### Calculated density and volume per atom of crystals that contain iron

We compute the density and volume per atom of 10 crystals that contain iron with SevenNet-l3i5, using SevenNet, and collect the results in the table below. We obtain the mean atomic mass from the chemical formula, not from the calculations.

| crystal | density (g/cm³) | volume per atom (Å³) | mean atomic mass (u) |
|---|---|---|---|
| FeWMoB2 (Cmmm) | 11.272 | 10.5 | 71 |
| NbMnFe4 (P-6m2) | 8.149 | 12.6 | 62 |
| AlFeO3 (R-3) | 4.507 | 9.6 | 26 |
| Ca2FeSbO6 (P2_1/m) | 4.844 | 12.1 | 35 |
| FeNi (C2/m) | 8.296 | 11.5 | 57 |
| FeCo3Pt3Mo (Pmm2) | 14.296 | 13.3 | 114 |
| FeSb (Cmcm) | 8.436 | 17.5 | 89 |
| FeCoNi (P3m1) | 8.816 | 10.9 | 58 |
| BiFeO3 (R3m) | 7.748 | 13.4 | 63 |
| Fe3NiSi (P2_13) | 7.430 | 11.4 | 51 |

The highest density belongs to FeCo3Pt3Mo (14.296 g/cm³) and the lowest density to AlFeO3 (4.507 g/cm³). The density and the mean atomic mass follow a common trend: where the density is higher, the mean atomic mass is usually higher too. The trend does not hold for FeNi and BiFeO3. Although the density of FeNi is higher (8.296 g/cm³ against 7.748 g/cm³), its mean atomic mass is lower (57 u against 63 u). The volume per atom of BiFeO3 is 13.4 Å³, compared with 11.5 Å³ for FeNi. This larger volume outweighs the heavier atoms of BiFeO3 and makes it less dense than FeNi, as density equals mean atomic mass over volume per atom.

Calculations of this kind leave open whether each of these crystals can be synthesised. Some of them exist only as computed structures.